13 crystals of space group Immm that contain platinum with their transverse speed of sound and formation energy, calculated with PET-OMat-S in UPET 0.3.1.

<table>
<tr><th>crystal</th><th>transverse speed of sound (km/s)</th><th>formation energy (eV/atom)</th></tr>
<tr><td>MnNi5PtRu</td><td>2.77</td><td>−0.030</td></tr>
<tr><td>Mn2Pt</td><td>2.28</td><td>−0.167</td></tr>
<tr><td>Al3CoPtRh</td><td>2.76</td><td>−0.862</td></tr>
<tr><td>CoPt2Si6</td><td>2.03</td><td>−0.450</td></tr>
<tr><td>MnCoNi5Pt</td><td>2.88</td><td>−0.094</td></tr>
<tr><td>Ni4PtSi10</td><td>2.51</td><td>−0.358</td></tr>
<tr><td>MnFeNiPt5</td><td>2.34</td><td>−0.275</td></tr>
<tr><td>Co2PtSi6</td><td>2.71</td><td>−0.458</td></tr>
<tr><td>VPt2</td><td>2.55</td><td>−0.557</td></tr>
<tr><td>Pt2Os</td><td>2.38</td><td>0.127</td></tr>
<tr><td>Fe2CoPt</td><td>2.18</td><td>−0.052</td></tr>
<tr><td>MnFeNi5Pt</td><td>2.97</td><td>−0.156</td></tr>
<tr><td>Pd2Pt4Si2Ge</td><td>1.98</td><td>−0.613</td></tr>
</table>

Of all entries, MnFeNi5Pt has the highest transverse speed of sound and Pd2Pt4Si2Ge the lowest transverse speed of sound, with 2.97 km/s and 1.98 km/s. In this table, transverse speed of sound does not follow formation energy in any clear way.

Averaged over the 5 crystals that contain nickel, transverse speed of sound is 2.69 km/s. The remaining crystals average 2.36 km/s. The formation energy of CoPt2Si6 (−0.450 eV/atom) is close to that of Co2PtSi6 (−0.458 eV/atom), while their transverse speed of sound differs clearly, 2.03 km/s against 2.71 km/s.